Here we have 9 films with (11-20) faces, and for each one the table lists the minimum direct gap, surface energy and electron affinity, which we calculated with LDA in GPAW.

| crystal | crystal structure | film | minimum direct gap (eV) | surface energy (J/m²) | electron affinity (eV) |
|---|---|---|---|---|---|
| Na2BrCl(11-20) | R-3m | 4.0 Å | 4.059 | 0.35 | 2.369 |
| Mg2SeS(11-20) | R3m | 10.1 Å | 2.831 | 0.63 | 3.547 |
| MgHgS2(11-20) | R3m | 4.1 Å | 2.570 | 0.40 | 3.796 |
| MgZnO2(11-20) | R-3m | 5.9 Å | 1.124 | 2.04 | 4.019 |
| Ge3C(11-20) | P3m1 | 3.6 Å | 0.450 | 0.58 | 4.421 |
| AlInAsP(11-20) | R3m | 10.1 Å | 1.192 | 0.74 | 4.566 |
| BP(11-20) | wurtzite | 7.9 Å | 1.518 | 2.03 | 4.840 |
| GaAuTe2(11-20) | P3m1 | 6.6 Å | 0.405 | 0.26 | 4.935 |
| ZnCdO2(11-20) | R3m | 6.6 Å | 0.861 | 0.91 | 5.171 |

For electron affinity, the two ends are ZnCdO2(11-20) at 5.171 eV and Na2BrCl(11-20) at 2.369 eV. Now compare electron affinity with minimum direct gap: crystals with a larger electron affinity mostly have a smaller minimum direct gap. If you compare BP(11-20) with MgZnO2(11-20), it goes against the trend. BP(11-20) has the larger electron affinity (4.840 eV against 4.019 eV), and still its minimum direct gap (1.518 eV) is larger than that of MgZnO2(11-20) (1.124 eV).